A table of band gaps for crystals that contain selenium

For this table we took 6 crystals that contain selenium and ran PBE calculations in GPAW 26.7.0 to get their band gaps. The structures we used had already been relaxed with PBEsol, a different method from the one used here. The mean atomic mass column came from the formulas, not from the calculations.

```
crystal             band gap (eV)  mean atomic mass (u)
Mg3Zn2CdSe6 (P31m)           1.59                    66
GeSe2 (I-42d)                1.39                    77
ZnCd2Se3 (Imm2)              0.74                    88
MgZnHg2Se4 (Pmm2)            0.26                   101
SnPb3Se4 (P4/mmm)            0.00                   132
Cd3HgTeSe3 (P3m1)            0.00                   113
```

We saw band gap run against mean atomic mass in the main, so that a higher mean atomic mass usually went with a smaller band gap. With PBE, calculated band gaps usually come out smaller than the measured values.